Each row is one of 11 crystals that contain oxygen. The effective electron mass, refractive index and mean nearest-neighbour distance come from calculations with PBEsol. The program was the unnamed code.

| crystal | structure | electron mass (mₑ) | long-wavelength refractive index | mean nearest-neighbour distance (Å) |
|---|---|---|---|---|
| BaSrTi2O6 | R3m | 0.76 | 2.471 | 2.06 |
| ThO2 | fluorite | 1.51 | 2.215 | 2.41 |
| SiGeO4 | P2_1/c | 0.28 | 2.194 | 1.81 |
| Ca2ScTaO6 | Fm-3m | 0.53 | 2.184 | 2.14 |
| La2MgSiO6 | R-3 | 1.01 | 2.178 | 1.95 |
| Ag2SO4 | Fddd | 0.48 | 1.956 | 1.72 |
| Si3SnO8 | C2/m | 0.37 | 1.947 | 1.81 |
| LiAsO3 | R-3 | 0.53 | 1.899 | 1.86 |
| SiO2 | Pbcn | 0.41 | 1.885 | 1.77 |
| SiO2 | P2_1/c | 0.51 | 1.571 | 1.62 |
| HfGeO4 | F-43m | 0.73 | 1.523 | 1.77 |

Here refractive index and mean nearest-neighbour distance mostly rise together. A higher refractive index usually comes with a larger mean nearest-neighbour distance. SiGeO4 is an exception. Its refractive index is higher than that of La2MgSiO6 (2.194 against 2.178). Yet its mean nearest-neighbour distance is smaller: 1.81 Å against 1.95 Å. A near match in refractive index (2.215 for ThO2, 2.194 for SiGeO4) does not mean a near match in mean nearest-neighbour distance. Here it is 2.41 Å against 1.81 Å.